Band gap and effective electron mass for a set of crystals of three elements

Using VASP at the TM level, we obtained the band gap and effective electron mass of 6 crystals of three elements, as listed below. Prior to these calculations, all structures were relaxed with HSE06+D3. The mean atomic mass is not a calculated quantity but follows directly from the chemical formula.

\begin{tabular}{lrrr}
\hline
crystal & band gap (eV) & mean atomic mass (u) & electron mass (mₑ) \\
\hline
Zn2Al2Se5 (P-3m1) & 0.596 & 64 & 0.308 \\
Cu2GeCl6 (R-3) & 0.773 & 46 & 0.464 \\
InGeTe3 (R-3) & 0.812 & 114 & 0.106 \\
Al2Cd2Se5 (P-3m1) & 0.818 & 75 & 0.156 \\
Cu2SnCl6 (R-3) & 0.951 & 51 & 0.483 \\
AlIn2Se3 (P1) & 1.285 & 82 & 0.164 \\
\hline
\end{tabular}

Among the crystals listed, the largest effective electron mass is found for Cu2SnCl6, at 0.483 mₑ, while InGeTe3 has the smallest, at 0.106 mₑ. There is a clear tendency for the mean atomic mass to be lower in crystals whose effective electron mass is larger. One departure from this trend involves Cu2SnCl6 and Cu2GeCl6: although the effective electron mass of Cu2SnCl6 is larger (0.483 mₑ versus 0.464 mₑ), its mean atomic mass, 51 u, is higher than that of Cu2GeCl6, 46 u. For the 3 entries that contain selenium, the mean effective electron mass is 0.209 mₑ, against 0.351 mₑ for the others.